The table lists the maximum shift of a host atom and defect formation energy of 8 point defects in crystals that contain strontium. All values were calculated with MACE-MPA-0 in MACE.

\begin{tabular}{lrrrr}
\hline
crystal & crystal structure & defect & max. shift of a host atom (Å) & defect formation energy (eV) \\
\hline
SrTaNO2 & C2/m & Ta vacancy (site 2 of 3), cell of 39 atoms & 0.352 & 9.91 \\
SrTiGeO5 & P2\_1/c & Sr vacancy, cell of 31 atoms & 0.194 & 8.90 \\
SrTiO3 & cubic perovskite & Sr vacancy, cell of 39 atoms & 0.083 & 7.68 \\
SrGeO3 & cubic perovskite & Ge-on-Sr antisite, cell of 40 atoms & 0.213 & 5.32 \\
SrAu2 & P6/mmm & Sr vacancy, cell of 35 atoms & 0.094 & 3.18 \\
SrPtGe3 & I4mm & Sr vacancy, cell of 24 atoms & 0.075 & 2.86 \\
SrLi4 & P6\_3/mmc & Sr vacancy, cell of 29 atoms & 0.097 & 1.35 \\
Sr & bcc & O interstitial, cell of 33 atoms & 0.352 & -5.35 \\
\hline
\end{tabular}

In this table, knowing the maximum shift of a host atom of a crystal tells us little about its defect formation energy. The defects are neutral. Their energies are for atoms exchanged with the pure elements.